Using VASP with PBE, the distance to the site's neighbours and density of states near the Fermi level were calculated for 9 point defects in crystals that contain lead, and the results are collected in the table below.

| crystal | crystal structure | defect | mean distance to neighbours (Å) | DOS within 0.4 eV of the Fermi level (states/eV per atom) |
|---|---|---|---|---|
| Ag5Pb2O6 | P-31m | Sb-doped, cell of 26 atoms | 2.04 | 0.1 |
| Si5Pb | P3m1 | Al-doped, cell of 24 atoms | 2.42 | 0.1 |
| SiGe2Pb | Pmm2 | Ga-doped, cell of 32 atoms | 2.47 | 0.1 |
| SiGePbC | P3m1 | 11.1% Sb | 2.58 | 0.2 |
| PdPb2 | I4/mcm | Ag-doped, cell of 24 atoms | 3.07 | 0.5 |
| Mg2Pb | antifluorite | In-doped, cell of 24 atoms | 3.08 | 0.2 |
| Au2PbP2 | Cmcm | 25% Al | 3.15 | 0.3 |
| LaAgPbSb | P4/nmm | Zn-doped, cell of 32 atoms | 3.23 | 0.6 |
| InPbTe2 | R-3m | 7.14% Cl | 3.24 | 0.4 |

On the whole, the distance to the site's neighbours tends to be larger where the density of states near the Fermi level is higher. Ag-doped PdPb2 and Au2PbP2 with 25% Al go against this tendency. Ag-doped PdPb2 has the higher density of states near the Fermi level of the two (0.5 states/eV per atom against 0.3 states/eV per atom), but its distance to the site's neighbours (3.07 Å) is smaller than that of Au2PbP2 with 25% Al (3.15 Å). The 3 crystals that contain silicon have a mean distance to the site's neighbours of 2.49 Å, while the others have a mean distance to the site's neighbours of 2.97 Å. Among these crystals, the distance to the site's neighbours is largest for InPbTe2 with 7.14% Cl (3.24 Å) and smallest for Sb-doped Ag5Pb2O6 (2.04 Å).